### Summary of shear modulus and longitudinal speed of sound for crystals of space group Cm

Calculations with PET-OMat-S in UPET gave the shear modulus and longitudinal speed of sound listed here for 12 crystals of space group Cm.

```
crystal          shear modulus (GPa)  longitudinal speed of sound (km/s)
TaNb3VN5                       214.8                               8.209
Ti3CrAlN5                      148.1                               9.108
FeCoB                          123.8                               7.191
VMoSiGe3                       117.1                               6.440
Al3Cu3Ru4                       58.7                               5.458
ScInC3N6                        36.6                               5.519
AlGa3InSb4As                    26.3                               3.967
GaCdCuS3                        26.2                               4.701
Al2Ga6In4Sb9As3                 25.1                               3.911
AlIn4AuAs5P                     19.1                               3.809
Zn2Cd9HgS12                     18.9                               4.092
SiSn3Pb2                        15.7                               2.999
```

For longitudinal speed of sound, the extremes were Ti3CrAlN5 at 9.108 km/s and SiSn3Pb2 at 2.999 km/s. On the whole, the longitudinal speed of sound rose with the shear modulus, though not in every case.

This did not hold for Al2Ga6In4Sb9As3 and Zn2Cd9HgS12. Al2Ga6In4Sb9As3 had a higher shear modulus (25.1 GPa, against 18.9 GPa for Zn2Cd9HgS12), and yet its longitudinal speed of sound was lower: 3.911 km/s against 4.092 km/s. Taken as a group, the 3 crystals that contain nitrogen averaged 7.612 km/s in longitudinal speed of sound, the remaining ones 4.730 km/s.